Below are 7 silver-doped crystals with their distance to the site's neighbours, maximum gap near the Fermi level and change in volume per atom. The values come from calculations with rVV10, run in the unnamed code.

```
crystal,crystal structure,defect,mean distance to neighbours (Å),max. gap near the Fermi level (eV),change in volume (%)
GeBi2Te4,R-3m,"Ag-doped, cell of 28 atoms",3.0873,0.5,-2.95
GeSb2Te4,R3m,"Ag-doped, cell of 28 atoms",3.0699,0.3,-2.47
SnS2,CdI2 type,"Ag-doped, cell of 27 atoms",2.5822,0.4,-1.99
SnBiSbTe4,C2/m,"Ag-doped, cell of 42 atoms",3.0894,0.3,-1.69
Sb2Te3,R-3m,"Ag-doped, cell of 35 atoms",3.0629,0.2,-1.65
PbO,Pbcm,"Ag-doped, cell of 32 atoms",2.2630,1.3,-0.93
CuSiO3,Pmma,"Ag-doped, cell of 40 atoms",2.0982,1.2,1.76
```

The largest value of the distance to the site's neighbours is 3.0894 Å, for Ag-doped SnBiSbTe4. The smallest is 2.0982 Å, for Ag-doped CuSiO3. Crystals with a larger change in volume per atom mostly have a smaller distance to the site's neighbours. Ag-doped SnBiSbTe4 is an exception. Its change in volume per atom is larger than that of Ag-doped GeSb2Te4 (-1.69 % against -2.47 %). But its distance to the site's neighbours is larger: 3.0894 Å against 3.0699 Å. Mean distance to the site's neighbours of the 4 crystals that contain tellurium: 3.0774 Å. Mean distance to the site's neighbours of the others: 2.3145 Å.